This table holds the elastic constant C13, elastic constant C44 and formation energy that I calculated for 18 crystals of two elements. The calculations were done with SevenNet-0 in SevenNet 0.13.0.

```
crystal	structure	C13 (GPa)	C44 (GPa)	formation energy (eV/atom)
Co2Au	I4/mmm	99.51	59	0.232
NiRu5	P-6m2	260.07	30	0.069
Ni5Cu3	R-3m	119.09	53	0.018
Hf5Cd	P-62m	99.90	12	0.017
Nb7Cu6	R-3m	131.00	38	0.012
SiGe11	P3m1	37.44	15	-0.002
Si9Ge	R3m	56.33	43	-0.002
Zr3Mo2	R-3m	129.75	13	-0.081
Hf6In5	P6_3/mmc	81.99	28	-0.132
Hf2Cu3	P4/nmm	128.08	33	-0.140
Al2Ru5	R-3m	154.49	18	-0.214
Th2Al	I4/mcm	55.12	17	-0.239
Al2Co	P-3m1	142.53	30	-0.280
Ta5C6	P6_3/mcm	192.43	126	-0.283
Nb2Se5	I4/mmm	37.65	7	-0.381
WSi2	I4/mmm	180.21	59	-0.411
Pd2Si	P6_3/mmc	139.42	36	-0.571
Ta5P6	P6_3/mcm	114.56	47	-0.815
```

The largest value of formation energy in this set, 0.232 eV/atom, is that of Co2Au. The smallest, -0.815 eV/atom, is that of Ta5P6. I see no clear relation between the formation energy and the elastic constant C13 in this table.